**Results for bismuth vacancies: defect formation energy and density of states near the Fermi level**

With VASP, the defect formation energy and density of states near the Fermi level were computed at the PBEsol level for 7 bismuth vacancies, which are collected in the following table.

| crystal | crystal structure | defect | defect formation energy (eV) | DOS within 0.4 eV of the Fermi level (states/eV per atom) |
|---|---|---|---|---|
| YBi | rock salt | Bi vacancy, cell of 31 atoms | 1.048 | 0.274 |
| In2Bi | P6_3/mmc | Bi vacancy, cell of 35 atoms | 0.850 | 0.472 |
| Nb3Bi | Pm-3n | Bi vacancy, cell of 31 atoms | 4.508 | 0.969 |
| Sc2InBiN4 | P4/mmm | Bi vacancy, cell of 31 atoms | 0.070 | 0.135 |
| La2BiO2 | I4/mmm | Bi vacancy, cell of 24 atoms | 1.398 | 0.217 |
| CoBi | NiAs type | Bi vacancy, cell of 31 atoms | 3.326 | 1.132 |
| TiNiBi2Se6 | R3 | Bi vacancy (site 2 of 2), cell of 29 atoms | 1.910 | 0.548 |

Of all entries, the Bi vacancy in CoBi has the highest density of states near the Fermi level, at 1.132 states/eV per atom, and the Bi vacancy in Sc2InBiN4 the lowest, at 0.135 states/eV per atom. For most crystals in the table, a higher defect formation energy is accompanied by a higher density of states near the Fermi level. Against this tendency, the density of states near the Fermi level of the Bi vacancy in La2BiO2 (0.217 states/eV per atom) is lower than that of the Bi vacancy in In2Bi (0.472 states/eV per atom), even though the defect formation energy of the Bi vacancy in La2BiO2 (1.398 eV) is higher than that of the Bi vacancy in In2Bi (0.850 eV). The defect energies are calculated for neutral defects, with atoms exchanged with the pure elements.